Unnamed-code calculations with r2SCAN gave the electron mean free path at 300 K, formation energy, mean nearest-neighbour distance and density of the 10 crystals of three elements set out in the table.

```
crystal   structure  electron mean free path at 300 K (nm)  formation energy (eV/atom)  mean nearest-neighbour distance (Å)  density (g/cm³)
In2AuPd2       P3m1                                   10.2                     −0.4545                                2.686            11.01
Sc2AsS         R-3m                                    7.9                     −1.9042                                2.672             4.27
Ti2TaSi6       C222                                   15.5                     −0.5137                                2.557             5.82
Ti4C3O         Cmmm                                    7.8                     −1.5471                                2.133             5.04
In4AuPd      P4/mmm                                   16.4                     −0.3992                                2.785             9.31
ZrTi2N3       P-3m1                                    3.9                     −1.9005                                2.161             6.13
ZrTi3N4      I4/mmm                                    3.0                     −1.8880                                2.142             5.91
Hf3TaC4       Pm-3m                                    9.8                     −1.0602                                2.294            13.14
ScHfSb       P4/nmm                                    4.0                     −0.7675                                2.953             8.37
Sc2AsTe        R-3m                                    7.7                     −1.5325                                2.777             5.29
```

For electron mean free path at 300 K, the extremes are In4AuPd at 16.4 nm and ZrTi3N4 at 3.0 nm, the former being the longest and the latter the shortest in the set. Where the electron mean free path at 300 K is longer, the formation energy is mostly higher as well, though not in every case. It does not hold for Sc2AsS against ScHfSb: electron mean free path at 300 K 7.9 nm against 4.0 nm, but formation energy −1.9042 eV/atom against −0.7675 eV/atom, so the formation energy of Sc2AsS is lower.